**Values of maximum atomic spin moment and lattice parameter a calculated for crystals with the rock-salt structure**

We calculated the maximum atomic spin moment and lattice parameter a of 9 crystals with the rock-salt structure with r2SCAN+rVV10 in VASP and list the results below. The mean atomic mass is independent of the calculations, being determined by the formula.

| crystal | mean atomic mass (u) | max. spin moment of an atom (μB) | a (Å) |
|---|---|---|---|
| TmSb | 145.34 | 1.6 | 6.18 |
| HoN | 89.47 | 3.9 | 4.84 |
| FeO | 35.92 | 3.7 | 4.25 |
| MnSe | 66.95 | 4.3 | 3.82 |
| CoO | 37.47 | 2.7 | 4.20 |
| FeS | 43.95 | 3.6 | 4.98 |
| CrN | 33.00 | 2.9 | 4.18 |
| FeSe | 67.41 | 3.6 | 5.22 |
| EuTe | 139.78 | 6.6 | 6.49 |

Ordered by mean atomic mass, the crystals fall roughly into the same order of lattice parameter a. The trend does not hold for MnSe relative to FeO. The mean atomic mass is higher for MnSe (66.95 u) than for FeO (35.92 u), while the lattice parameter a is smaller for MnSe (3.82 Å) than for FeO (4.25 Å). Moving down the group gives a steady rise in lattice parameter a: FeO 4.25 Å, FeS 4.98 Å, FeSe 5.22 Å. EuTe has the largest lattice parameter a in the table, at 6.49 Å, and MnSe the smallest, at 3.82 Å.